## Table of density of states near the Fermi level and maximum shift of a host atom for ruthenium vacancies

This table gives calculated density of states near the Fermi level and maximum shift of a host atom for 9 ruthenium vacancies. The method is PBE, and the program is the unnamed code.

```
crystal,crystal structure,defect,DOS within 0.4 eV of the Fermi level (states/eV per atom),max. shift of a host atom (Å)
Al5NiPt2Ru2,P4mm,"Ru vacancy (next to 8 Al, 1 Pt and 5 Ru), cell of 39 atoms",0.4,0.07
Al8CoCuRu2,P4/mmm,"Ru vacancy (next to 8 Al and 2 Co), cell of 23 atoms",0.4,0.07
ZrRu,CsCl type,"Ru vacancy, cell of 31 atoms",0.4,0.05
ZrNiRuSi2,I-4m2,"Ru vacancy, cell of 24 atoms",0.5,0.21
Ti3Ta3Cu2Ru4,P-3m1,"Ru vacancy (8-fold site), cell of 35 atoms",0.6,0.16
BaCuRuAs2,I-4m2,"Ru vacancy, cell of 24 atoms",0.7,0.07
AlGa5Ru6,Pmmm,"Ru vacancy (next to 8 Ga), cell of 23 atoms",0.7,0.05
PtRu5,P-6m2,"Ru vacancy (site 2 of 3), +1.5% biaxial strain in the (0001) plane, cell of 23 atoms",1.1,0.12
Pt3Ru5,Pmm2,"Ru vacancy (site 1 of 5), cell of 31 atoms",1.2,0.06
```

Sorting by density of states near the Fermi level leaves the maximum shift of a host atom without a recognisable pattern. For the density of states near the Fermi level, the mean is 0.9 states/eV per atom over the 3 crystals that contain platinum and 0.6 states/eV per atom over all others.